### Calculated maximum atomic spin moment, mean nearest-neighbour distance and density of states near the Fermi level of crystals of space group Fmmm

For 11 crystals of space group Fmmm, the maximum atomic spin moment, mean nearest-neighbour distance and density of states near the Fermi level given below were obtained from PBEsol calculations performed with VASP 6.6.1. The values of the mean atomic mass derive from the formula of each crystal, not from the calculations.

| crystal | max. spin moment of an atom (μB) | mean nearest-neighbour distance (Å) | mean atomic mass (u) | DOS within 0.2 eV of the Fermi level (states/eV per atom) |
|---|---|---|---|---|
| FeCoB | 1.77 | 2.1050 | 41.86 | 0.8 |
| AlCoCu | 1.21 | 2.3194 | 49.82 | 0.6 |
| Mn2Co | 1.49 | 2.3708 | 56.27 | 1.9 |
| MnFe4 | 2.17 | 2.4031 | 55.66 | 1.0 |
| Fe4Ni | 2.33 | 2.4092 | 56.41 | 1.1 |
| Fe2Co | 2.44 | 2.4135 | 56.87 | 0.8 |
| Fe4Co | 2.38 | 2.4149 | 56.46 | 1.0 |
| Fe4Ru | 2.36 | 2.4163 | 64.89 | 1.0 |
| MnHg2Ge2 | 0.82 | 2.4768 | 120.28 | 0.4 |
| CoRu2 | 1.58 | 2.5126 | 87.02 | 1.6 |
| MnHg2Sn2 | 1.12 | 2.6132 | 138.71 | 0.4 |

Of all entries, MnHg2Sn2 shows the largest mean nearest-neighbour distance, 2.6132 Å, and FeCoB the smallest, 2.1050 Å. The data suggest that the mean nearest-neighbour distance is generally larger in crystals whose mean atomic mass is higher. An exception is Mn2Co: its mean atomic mass (56.27 u) is higher than that of MnFe4 (55.66 u), yet its mean nearest-neighbour distance (2.3708 Å) is smaller than that of MnFe4 (2.4031 Å).